Results for single layers: electron affinity, ionisation energy and band gap

The table below lists the electron affinity, ionisation energy and band gap of 17 single layers, calculated with r2SCAN in GPAW. Structural relaxation had been performed separately, with PBE, before the values reported here were computed.

```
crystal      electron affinity (eV)  ionisation energy (eV)  band gap (eV)
CuAuO4F2                       6.04                     7.3          1.266
ZrSnS4                         6.33                     6.9          0.616
WO2                            5.18                     6.7          1.489
Zr2Hf2Se3S5                    5.22                     6.3          1.106
V3ReS8                         5.85                     6.2          0.351
Zr2TiSe2S4                     5.47                     6.1          0.683
GeSe2                          5.77                     5.9          0.173
VReMo2S8                       4.53                     5.9          1.407
TiTeSe                         5.33                     5.8          0.457
Si4Sn2As3P3                    3.88                     5.8          1.887
GeSnO2                         3.07                     5.8          2.683
Bi2Te3                         4.43                     5.7          1.236
MoSe2                          4.02                     5.5          1.530
ZrPtSe4                        5.05                     5.5          0.413
BiSbTe3                        4.39                     5.4          1.024
GeBi2Te4                       4.17                     5.4          1.228
Sb2Te2S                        4.23                     5.2          0.949
```

Among the entries, CuAuO4F2 has the highest ionisation energy, at 7.3 eV, and Sb2Te2S has the lowest ionisation energy, at 5.2 eV. As a rule, though not without exceptions, a larger electron affinity is accompanied by a higher ionisation energy.

A counterexample is provided by BiSbTe3 and GeSnO2. The former has the larger electron affinity, 4.39 eV as opposed to 3.07 eV, but the lower ionisation energy, 5.4 eV as opposed to 5.8 eV. Another case of this kind concerns GeSe2 and WO2. The electron affinity of GeSe2, at 5.77 eV, is larger than the 5.18 eV found for WO2. Nevertheless, its ionisation energy is lower, with 5.9 eV compared with 6.7 eV. Taken as a group, the 3 crystals that contain oxygen have a mean ionisation energy of 6.6 eV, against 5.8 eV for the rest of the table.